Here are 11 crystals of two elements with their maximum zone-centre phonon frequency without LO shift, bulk modulus, density and elastic constant C13. The values come from PET-MAD-S 1.6 calculations run in UPET.

```
crystal  structure  max. phonon at Γ, no LO shift (cm⁻¹)  bulk modulus (GPa)  density (g/cm³)  C13 (GPa)
CuSn     NiAs type                                 224.1                76.1             8.07         80
PtBi2       I4/mmm                                  98.0                43.0            13.22         26
HgTe      wurtzite                                 139.7                39.3             7.66         24
TiNb3       P4/mmm                                 220.7               115.5             7.56        103
Al2Sn    CdI2 type                                 295.2                63.3             4.81         53
Hf6Ta       I4/mmm                                 152.8                84.6            13.65         73
Si5Sn3         R3m                                 458.7                64.1             4.06         34
Th2Sn       I4/mcm                                 155.6                63.8            10.59         51
SrGa2       P6/mmm                                 223.2                46.5             4.95         24
Ge3N4       P6_3/m                                 899.2               190.9             5.28        100
TaAs2       I4/mmm                                 216.1               128.2            10.98         58
```

Bulk modulus and elastic constant C13 tend to move together here. The crystals with a higher bulk modulus mostly show a higher elastic constant C13. This does not hold for Si5Sn3 and Al2Sn, though: the bulk modulus of Si5Sn3 is higher (64.1 GPa compared with 63.3 GPa), yet its elastic constant C13 is lower than that of Al2Sn (34 GPa compared with 53 GPa). The same thing happens with TaAs2 and CuSn. With 128.2 GPa, TaAs2 has the higher bulk modulus (against 76.1 GPa for CuSn), but its elastic constant C13 is lower: 58 GPa against 80 GPa.